## Bulk modulus, formation energy, density and shear modulus of crystals that contain tungsten

We calculated the bulk modulus, formation energy, density and shear modulus of 13 crystals that contain tungsten with PBE in Quantum ESPRESSO. The table gives the values.

\begin{tabular}{lrrrrr}
\hline
crystal & structure & bulk modulus (GPa) & formation energy (eV/atom) & density (g/cm³) & shear modulus (GPa) \\
\hline
WMoSiC & Pmm2 & 248.86 & 0.02 & 10.22 & 111 \\
InW3 & Fm-3m & 232.45 & 0.61 & 16.13 & 51 \\
MgZnW2O8 & P2 & 135.63 & -2.17 & 7.13 & 52 \\
WO3 & P6/mmm & 177.36 & -2.11 & 6.26 & 113 \\
NiW3 & Cu3Au type & 272.82 & 0.18 & 17.06 & 82 \\
Rb2WCl6 & Fm-3m & 10.84 & -1.39 & 3.55 & 5 \\
WO3 & Cmcm & 147.70 & -2.14 & 6.69 & 64 \\
WSi2 & P6\_422 & 220.19 & -0.27 & 9.76 & 149 \\
Ca2WMoO8 & I-4 & 72.95 & -2.59 & 5.03 & 33 \\
Li2WGeO6 & R-3 & 160.37 & -1.99 & 6.20 & 108 \\
TiWO4 & I-4m2 & 177.34 & -2.36 & 7.32 & 92 \\
Rb2WBr6 & Fm-3m & 9.99 & -1.13 & 4.49 & 5 \\
TiAl5CoW & P4/mmm & 138.75 & -0.17 & 6.01 & 70 \\
\hline
\end{tabular}

On the whole, the shear modulus was higher where the bulk modulus was higher, although the tendency was not strict. The tendency did not hold for InW3 and Li2WGeO6. Although the bulk modulus of InW3 was higher (232.45 GPa, compared with 160.37 GPa), its shear modulus came out lower (51 GPa, compared with 108 GPa).